Bulk modulus, maximum zone-centre phonon frequency without LO shift and minimum optical phonon frequency of crystals of space group Imma

For 11 crystals of space group Imma, this entry gives bulk modulus, maximum zone-centre phonon frequency without LO shift and minimum optical phonon frequency as obtained from SevenNet-0 calculations in SevenNet. The mean atomic mass is not a calculated result. It follows from the chemical formula.

```
crystal    bulk modulus (GPa)  max. phonon at Γ, no LO shift (cm⁻¹)  min. optical phonon at Γ (cm⁻¹)  mean atomic mass (u)
HfTaW                   190.3                                 169.6                               37                   181
SrPtRu                  133.5                                 199.0                             −162                   128
SrNiPt                   98.0                                 193.8                               61                   114
ZrHfMn                  145.4                                 231.2                              −41                   108
HfMnCo                  141.4                                 237.5                               71                    97
WMoSi4                  212.5                                 359.2                               79                    65
TiTaAl4                 112.6                                 289.7                               61                    56
TiSnS4                   36.3                                 298.7                               49                    49
ZnCdSiO4                147.0                                 707.7                              −28                    39
AlInO3                  177.1                                 677.0                               37                    38
Na2AlNiF7                58.6                                 566.3                              −34                    24
```

WMoSi4 shows the highest bulk modulus in the table (212.5 GPa), while TiSnS4 shows the lowest (36.3 GPa). Across these crystals, mean atomic masses and bulk moduli vary without evident connection. Imaginary phonon frequencies appear in the table with a negative sign. If one is present, the structure is not stable in the form shown.